**Films that contain tin, calculated ionisation energy, band gap and electron affinity**

This table holds calculated ionisation energy, band gap and electron affinity for 11 films that contain tin. The method is HSE06@PBE, and the program is GPAW. All crystal structures had first been relaxed with r2SCAN.

```
crystal            crystal structure              film  ionisation energy (eV)  band gap (eV)  electron affinity (eV)
GeSnO4(100)                  P-42_1m             4.6 Å                     9.7           4.30                     5.4
HfSnO4(100)                     Cmmm            16.9 Å                     8.6           3.10                     5.5
Ge2SnO6(001)                    C2/c            10.6 Å                     8.6           2.90                     5.7
SnO2(001)                       Pbcn             5.2 Å                     8.6           2.43                     6.2
SnC(110)                 zinc blende  10.8 Å, H-capped                     4.9           2.40                     2.5
SrSnS2(010)                   P2_1/c            17.5 Å                     4.2           2.14                     2.1
Si2Ge3Sn(100)                  I-4m2   4.1 Å, H-capped                     5.0           2.12                     2.9
Si3Sn(100)                    Pmn2_1   8.1 Å, H-capped                     5.0           1.74                     3.3
GeSn2Te2Se(11-20)               P3m1             4.3 Å                     5.0           1.36                     3.7
SiSn(10-10)                 wurtzite  11.0 Å, H-capped                     4.7           1.34                     3.4
PtSnSe(001)                    P2_13            12.7 Å                     5.5           0.88                     4.6
```

- By and large, the crystals with the higher ionisation energy are also those with the larger electron affinity.
- Compare GeSnO4(100) with Ge2SnO6(001). With 9.7 eV, GeSnO4(100) has the higher ionisation energy (against 8.6 eV), yet its electron affinity of 5.4 eV is smaller than the 5.7 eV of Ge2SnO6(001).
- The tendency also fails for Si2Ge3Sn(100) and SiSn(10-10). Although the ionisation energy of Si2Ge3Sn(100) is higher (5.0 eV against 4.7 eV), its electron affinity is smaller (2.9 eV against 3.4 eV).
- The highest ionisation energy belongs to GeSnO4(100) (9.7 eV), the lowest to SrSnS2(010) (4.2 eV).
- The 4 crystals that contain oxygen have a mean ionisation energy of 8.9 eV. The others average 4.9 eV.